# A table of elastic constant C13, elastic constant C12 and elastic constant C33 for crystals that contain indium

Using WC in SIESTA, we calculated the elastic constant C13, elastic constant C12 and elastic constant C33 of 16 crystals that contain indium, and the results are listed below. Mean atomic mass needs no calculation of the crystal. It is fixed by the formula.

| crystal | structure | C13 (GPa) | C12 (GPa) | C33 (GPa) | mean atomic mass (u) |
|---|---|---|---|---|---|
| InAu | NiAs type | 82.5 | 94.98 | 128.96 | 155.9 |
| In2HgTe4 | I-42m | 25.5 | 28.01 | 46.97 | 134.4 |
| AgInTe2 | I-42d | 39.3 | 37.51 | 56.20 | 119.5 |
| InAlSb2 | I-42d | 37.6 | 37.78 | 72.14 | 96.3 |
| InAgSe2 | R-3m | 60.0 | 52.27 | 98.01 | 95.2 |
| In2AsP | P3m1 | 34.4 | 45.75 | 117.44 | 83.9 |
| InAgS2 | R-3m | 62.5 | 59.98 | 105.05 | 71.7 |
| InAgS2 | I-42d | 59.8 | 61.22 | 75.62 | 71.7 |
| Al2GaInSe6 | R3 | 41.5 | 56.19 | 117.15 | 71.2 |
| In2S3 | R-3c | 52.4 | 72.24 | 105.30 | 65.2 |
| GaInP2 | P-4m2 | 54.1 | 28.86 | 109.15 | 61.6 |
| YIn2N3 | P-3m1 | 94.9 | 105.60 | 313.60 | 60.1 |
| Al2In | CdI2 type | 40.6 | 58.22 | 78.58 | 56.3 |
| GaInN2 | P-4m2 | 124.1 | 58.80 | 205.99 | 53.1 |
| ScInN2 | P4/mmm | 122.6 | 78.99 | 299.54 | 46.9 |
| ScInCu2O4 | P-3m1 | 107.1 | 75.15 | 357.23 | 43.9 |

On the whole, elastic constant C33 and elastic constant C13 go together here: where the elastic constant C33 is higher, the elastic constant C13 is usually higher too. Counterexample: In2AsP, elastic constant C33 117.44 GPa, elastic constant C13 34.4 GPa, against InAgS2 (I-42d), elastic constant C33 75.62 GPa, elastic constant C13 59.8 GPa. The elastic constant C33 is higher for In2AsP, the elastic constant C13 lower. A mean elastic constant C33 of 273.04 GPa applies to the 3 crystals that contain nitrogen, against 112.91 GPa for all other entries.